Lattice parameter a, density and formation energy of crystals of the NiAs type: calculated values

I calculated the lattice parameter a, density and formation energy of 15 crystals of the NiAs type with MACE-MPA-0, using MACE, and the values are collected below.

| crystal | a (Å) | density (g/cm³) | formation energy (eV/atom) |
|---|---|---|---|
| PdTe | 4.22 | 8.673 | −0.38 |
| AgPt | 2.80 | 15.303 | −0.04 |
| YTe | 4.22 | 6.036 | −1.37 |
| PdS | 3.72 | 6.888 | −0.16 |
| InTe | 4.38 | 6.360 | −0.29 |
| CuSn | 4.19 | 7.813 | −0.02 |
| FeGe | 2.95 | 8.063 | 0.00 |
| MnTe | 4.20 | 6.335 | −0.14 |
| VSe | 3.76 | 6.018 | −0.49 |
| TiAs | 3.67 | 5.637 | −0.93 |
| NbC | 3.16 | 7.686 | −0.48 |
| PdBi | 4.34 | 11.296 | −0.33 |
| MoAs | 3.32 | 8.874 | −0.20 |
| InBi | 4.39 | 8.457 | 0.06 |
| MnPd | 2.88 | 8.705 | −0.06 |

- There is no clear pattern connecting the lattice parameter a with the density in these data.
- At the top of the range in lattice parameter a is InBi with 4.39 Å, at the bottom AgPt with 2.80 Å.
- With a density of 8.673 g/cm³ for PdTe and 8.705 g/cm³ for MnPd, the two are close, yet the lattice parameter a differs clearly: 4.22 Å against 2.88 Å.
- The mean lattice parameter a is 4.25 Å for the 4 crystals that contain tellurium and 3.56 Å for the remaining ones.